**Crystals that contain samarium, with computed volume per atom and degree of spin polarisation near the Fermi level**

Calculations with r2SCAN in VASP were carried out for 7 crystals that contain samarium, and the resulting volume per atom and degree of spin polarisation near the Fermi level are tabulated below.

| crystal | volume per atom (Å³) | degree of spin polarisation (%) |
|---|---|---|
| SmGa3Pd (I-4m2) | 19.2 | 52.89 |
| SmGa3Pt (I-4m2) | 19.2 | 55.33 |
| LiSmHg2 (Heusler) | 24.2 | 63.06 |
| SmGa3Au (I-4m2) | 19.9 | 64.72 |
| SmGa3Ag (I-4m2) | 20.1 | 65.95 |
| SmCd (CsCl type) | 29.2 | 84.28 |
| Sm2TeO2 (I4/mmm) | 20.9 | 88.03 |

If the crystals that contain gallium are taken separately, 4 in number, their mean volume per atom is found to be 19.6 Å³, compared with 24.8 Å³ for the remainder. If the crystals are compared pairwise, the one with the higher degree of spin polarisation near the Fermi level mostly also has the larger volume per atom. If SmGa3Ag is compared with LiSmHg2, the tendency is seen to be reversed. The degree of spin polarisation near the Fermi level of SmGa3Ag (65.95 %) is higher than that of LiSmHg2 (63.06 %), whereas its volume per atom (20.1 Å³) is smaller than that of LiSmHg2 (24.2 Å³).